A table of formation energy, elastic constant C44 and elastic constant C33 for crystals of space group P4/mmm

Here we have calculated the formation energy, elastic constant C44 and elastic constant C33 for 7 crystals of space group P4/mmm, using r2SCAN as the method and the unnamed code as the program, and collected the results in a table.

```
crystal    formation energy (eV/atom)  C44 (GPa)  C33 (GPa)
YScN2                          -1.991      148.6        372
SrGe2PbO6                      -1.956      159.6        316
YGaN2                          -0.792      118.5        312
TiInN2                         -0.623      112.0        295
TaAlPt2                        -0.842      132.7        272
CaMgHf2P4                      -1.106       54.9        254
NbAl                           -0.345      113.5        217
```

As a rule of thumb for this table, a higher elastic constant C33 mostly comes with a lower formation energy, even if not every pair of crystals follows it. We should not expect the rule to hold for every pair. For YGaN2 and CaMgHf2P4, the elastic constant C33 values are 312 GPa and 254 GPa, so YGaN2 has the higher one, but the formation energy values are -0.792 eV/atom and -1.106 eV/atom, and the formation energy of YGaN2 is higher.